We ran PBE calculations in VASP for 12 crystals that contain oxygen. The table shows the resulting band gap and formation energy. Unlike the other columns, the mean atomic mass follows directly from the formula.

```
crystal,structure,band gap (eV),mean atomic mass (u),formation energy (eV/atom)
MgMnC2O6,R-3,2.5,19.9,-1.770
SiAs2O5,Cmc2_1,3.1,32.2,-1.703
MgZr2O5,Cmcm,4.3,35.8,-3.259
Sc2TaNbO8,C2,3.3,41.0,-3.105
Y2Sc2ZrHfO10,Cm,4.5,43.6,-3.549
Hf4TeS3O20,Pm,1.7,44.9,-2.185
ScTaO4,P-4m2,2.6,48.3,-3.049
TiWO4,C2/m,0.0,49.3,-2.425
La2YNbO7,Ama2,3.0,52.0,-3.361
BaZrO3,cubic perovskite,3.2,55.3,-3.295
InClO,Fddd,0.0,55.4,-1.096
Sr2Zr2Se3O3,Pmmm,0.7,64.3,-2.152
```

The mean band gap is 3.5 eV for the 3 crystals that contain scandium and 2.1 eV for the rest. Where the formation energy is higher, the band gap is usually smaller.

SiAs2O5 is an exception. Its formation energy is higher than that of TiWO4 (−1.703 eV/atom against −2.425 eV/atom), but its band gap is larger (3.1 eV against 0.0 eV). A further case is Sc2TaNbO8 against La2YNbO7. With −3.105 eV/atom, Sc2TaNbO8's formation energy is higher than the −3.361 eV/atom of La2YNbO7. Even so, Sc2TaNbO8's band gap of 3.3 eV is larger than the 3.0 eV of La2YNbO7.